Table of bulk modulus, mean nearest-neighbour distance and minimum direct gap: crystals of two elements

Here are the bulk modulus, mean nearest-neighbour distance and minimum direct gap of 8 crystals of two elements. None of these values is taken from experiment: each comes from my own rev-vdW-DF2 calculation in Quantum ESPRESSO.

| crystal | bulk modulus (GPa) | mean nearest-neighbour distance (Å) | minimum direct gap (eV) |
|---|---|---|---|
| BSb (P-6m2) | 46.9 | 2.1509 | 0.257 |
| BP (R3m) | 68.1 | 1.8553 | 0.872 |
| SiS2 (Ibam) | 17.7 | 2.1533 | 2.855 |
| PBr3 (P6_3) | 7.6 | 2.2723 | 2.892 |
| HgCl (I4/mmm) | 21.3 | 2.4630 | 2.938 |
| BAs (zinc blende) | 133.4 | 2.0834 | 3.275 |
| AlN (NiAs type) | 244.7 | 2.0484 | 4.935 |
| BeCl2 (CdI2 type) | 35.3 | 2.2574 | 6.190 |

The bulk modulus ranges from 7.6 GPa for PBr3 up to 244.7 GPa for AlN. The mean nearest-neighbour distance and the bulk modulus tend to move in opposite directions: where the mean nearest-neighbour distance is larger, the bulk modulus is mostly lower. One counterexample is HgCl compared with SiS2. Its mean nearest-neighbour distance is larger (2.4630 Å versus 2.1533 Å), while its bulk modulus is higher (21.3 GPa versus 17.7 GPa).